For this report I calculated the density of states near the Fermi level, work function and surface energy of 12 films with (100) faces, using PBE in Quantum ESPRESSO, and the results are gathered in the table below.

```
crystal,crystal structure,film,DOS within 0.2 eV of the Fermi level (states/eV per atom),work function (eV),surface energy (J/m²)
TaNbSe8(100),P422,18.0 Å,0.285,5.3,0.05
LaRhGe3(100),I4mm,6.7 Å,0.374,3.9,0.93
PtGe(100),Pnma,8.7 Å,0.452,4.8,1.26
AuSn2(100),Pbca,7.1 Å,0.472,4.0,0.53
BaAgRhAs2(100),I-4m2,4.4 Å,0.482,4.3,0.48
CaSn(100),Cmcm,9.6 Å,0.753,3.5,0.81
TiMoSi2(100),Pmn2_1,4.0 Å,0.878,4.4,1.92
TiGa3(100),I4/mmm,5.7 Å,0.882,4.3,1.41
CaMg(100),Cmmm,7.8 Å,0.959,3.0,0.61
FeNi2(100),I4/mmm,6.3 Å,0.999,4.3,2.34
Fe3Ni2(100),C2/m,5.8 Å,1.112,4.6,2.12
Ni3Pt2(100),C2/m,11.2 Å,1.587,5.3,2.08
```

Crystals whose surface energy is higher mostly turn out to have a higher density of states near the Fermi level as well. One exception concerns LaRhGe3(100) and BaAgRhAs2(100). The surface energy is higher for LaRhGe3(100) (0.93 J/m²) than for BaAgRhAs2(100) (0.48 J/m²), while the density of states near the Fermi level of LaRhGe3(100), at 0.374 states/eV per atom, is lower than that of BaAgRhAs2(100), at 0.482 states/eV per atom. A further exception is found with PtGe(100) and CaMg(100). Here PtGe(100) has the higher surface energy (1.26 J/m² against 0.61 J/m²), yet its density of states near the Fermi level is lower than that of CaMg(100) (0.452 states/eV per atom against 0.959 states/eV per atom). Looking at the surface energy, the two ends of the range are FeNi2(100) at 2.34 J/m² and TaNbSe8(100) at 0.05 J/m².